### Computed elastic constant C13, Young's modulus and bulk modulus for crystals that contain zinc

For 14 crystals that contain zinc, the table lists elastic constant C13, Young's modulus and bulk modulus. These are calculated values, obtained with MACE-MPA-0 in MACE.

\begin{tabular}{lrrrr}
\hline
crystal & structure & C13 (GPa) & Young's modulus (GPa) & bulk modulus (GPa) \\
\hline
LaZn2SbO6 & R-3 & 83.1 & 122.37 & 126.9 \\
Mg2Zn3CdSe6 & P3m1 & 30.4 & 51.86 & 49.3 \\
Zn4P2S & P4/mmm & 39.2 & 70.57 & 65.8 \\
Zn2AlCu5 & I4/mmm & 110.9 & 107.03 & 117.5 \\
Mg2Zn3CdS6 & P3m1 & 38.5 & 61.64 & 60.0 \\
MgZn2Se3 & P-3m1 & 41.4 & 90.39 & 68.0 \\
MnZnO2 & P3m1 & 84.5 & 77.70 & 109.1 \\
CaZnCd2O4 & P3m1 & 74.8 & 56.55 & 89.3 \\
ZnSiN2 & P-6m2 & 169.2 & 198.62 & 206.8 \\
HfZnCdSnO6 & R3 & 115.6 & 194.65 & 171.0 \\
Zn5BeTeS5 & P3m1 & 36.4 & 80.81 & 67.0 \\
Mg6ZnSe7 & R-3m & 34.3 & 94.52 & 62.6 \\
Zn2SiSnO6 & R-3 & 86.2 & 94.78 & 158.3 \\
ZnAlSbSe & R3m & 28.6 & 57.89 & 48.8 \\
\hline
\end{tabular}

ZnSiN2 has the highest bulk modulus in the table, at 206.8 GPa, and ZnAlSbSe the lowest, at 48.8 GPa. The table suggests that the elastic constant C13 tends to be higher in crystals whose bulk modulus is higher, at least as a rule.

LaZn2SbO6 goes against this: its bulk modulus is higher than that of Zn2AlCu5 (126.9 GPa against 117.5 GPa), yet its elastic constant C13 is lower (83.1 GPa against 110.9 GPa). The mean bulk modulus is 57.2 GPa for the 4 crystals that contain selenium and 117.2 GPa for all the others.